Computed distance to the site's neighbours, maximum gap near the Fermi level and change in volume per atom for point defects in crystals that contain aluminium

Listed below are the distance to the site's neighbours, maximum gap near the Fermi level and change in volume per atom of 11 point defects in crystals that contain aluminium, as calculated with r2SCAN using VASP.

| crystal | crystal structure | defect | mean distance to neighbours (Å) | max. gap near the Fermi level (eV) | change in volume (%) |
|---|---|---|---|---|---|
| Zn3Al2S6 | R3 | 16.7% P | 2.334 | 3.259 | 0.511 |
| TaAlPb2O6 | Pmm2 | 16.7% F | 2.060 | 2.168 | 3.082 |
| AlIn2P3 | P3m1 | Zn-doped, cell of 24 atoms | 2.369 | 1.670 | -2.287 |
| Sc2AlInN4 | Pmm2 | Sn-doped, cell of 32 atoms | 2.243 | 1.657 | 1.999 |
| Al6As5P | Pm | Mg-doped, cell of 24 atoms | 2.539 | 1.647 | 1.406 |
| AlAs | zinc blende | Ge-doped, cell of 54 atoms | 2.448 | 1.580 | 0.220 |
| Al4As3P | Pmm2 | Sb-doped, cell of 32 atoms | 2.612 | 1.563 | 1.643 |
| Al4In3As7 | R3m | P-doped, cell of 42 atoms | 2.432 | 1.199 | -0.516 |
| AlInP2 | P-4m2 | 12.5% Pb | 2.695 | 0.794 | 1.323 |
| AlGa2Sb3 | Cm | 8.33% Te | 2.774 | 0.533 | 1.557 |
| Al3Ga3Sb4As2 | Cm | Sn-doped, cell of 24 atoms | 2.625 | 0.319 | -0.058 |

In general, a larger maximum gap near the Fermi level is accompanied by a smaller distance to the site's neighbours. An exception to this trend is Mg-doped Al6As5P: its maximum gap near the Fermi level is larger than that of P-doped Al4In3As7 (1.647 eV vs 1.199 eV), yet its distance to the site's neighbours is larger (2.539 Å vs 2.432 Å). The maximum gap near the Fermi level ranges from 0.319 eV for Sn-doped Al3Ga3Sb4As2 to 3.259 eV for Zn3Al2S6 with 16.7% P.